Calculations with PW91 in PySCF gave the band gaps of 6 crystals of four elements shown in the table. The calculations use structures previously relaxed with r2SCAN. The column for mean atomic mass is computed from the formula alone.

```
crystal	structure	mean atomic mass (u)	band gap (eV)
ZrHf2TiO8	P-42m	52	3.36
HfTiPb2O6	P4mm	74	2.36
CsPbBrCl2	P4/mmm	98	1.82
PdPt3SiGe3	I4mm	117	0.00
In4SbP2N	P-4m2	82	0.00
Pd2Pt2SiGe3	I4mm	106	0.00
```

A higher mean atomic mass mostly goes with a smaller band gap. One exception: mean atomic mass is 98 u for CsPbBrCl2 and 82 u for In4SbP2N, while band gap is 1.82 eV for CsPbBrCl2 and 0.00 eV for In4SbP2N, so the band gap of CsPbBrCl2 is larger despite its higher mean atomic mass.